I calculated the mean nearest-neighbour distance, bulk modulus and transverse speed of sound of 17 crystals that contain boron with PBEsol in VASP. The results are in the table.

\begin{tabular}{lrrrr}
\hline
crystal & structure & mean nearest-neighbour distance (Å) & bulk modulus (GPa) & transverse speed of sound (km/s) \\
\hline
Ta2NbB6 & R-3m & 1.997 & 314.09 & 4.6 \\
AlGa2B3N6 & Cm & 1.645 & 248.01 & 5.5 \\
Ga2InB2N5 & I-4m2 & 1.782 & 227.70 & 4.6 \\
AgBO2 & I-42d & 1.719 & 208.38 & 3.5 \\
MgTiB4 & Pmmm & 1.964 & 204.62 & 7.3 \\
Zr2BC & P4/mmm & 2.378 & 199.64 & 4.5 \\
Zr2BC & P-3m1 & 2.369 & 199.45 & 4.2 \\
B12SbP & R3m & 1.791 & 183.82 & 6.7 \\
B8P7N & P3m1 & 1.834 & 182.02 & 7.5 \\
NdB6 & Pm-3m & 1.835 & 168.46 & 4.8 \\
MgZrB2O6 & R-3 & 1.529 & 144.74 & 4.4 \\
GaB3SbAs3 & Pmm2 & 2.173 & 107.59 & 3.8 \\
InB2Sb2As & Imm2 & 2.240 & 83.88 & 3.0 \\
AlB2Sb3 & Imm2 & 2.337 & 82.08 & 3.2 \\
Al2BSb2As & I-4m2 & 2.406 & 71.64 & 3.0 \\
Ga4B2Sb3As3 & P3m1 & 2.382 & 67.08 & 2.4 \\
AlBSb2 & R3m & 2.386 & 66.94 & 2.8 \\
\hline
\end{tabular}

In most cases, the crystal with the higher bulk modulus also has the higher transverse speed of sound. An exception is AgBO2: its bulk modulus is higher than that of NdB6 (208.38 GPa against 168.46 GPa), yet its transverse speed of sound is lower (3.5 km/s against 4.8 km/s).

Of the crystals, 4 contain arsenic. Their mean transverse speed of sound is 3.0 km/s, that of the others 4.9 km/s. Close in bulk modulus (208.38 GPa for AgBO2, 204.62 GPa for MgTiB4), the two differ clearly in transverse speed of sound: 3.5 km/s and 7.3 km/s. The transverse speed of sound is highest for B8P7N (7.5 km/s) and lowest for Ga4B2Sb3As3 (2.4 km/s).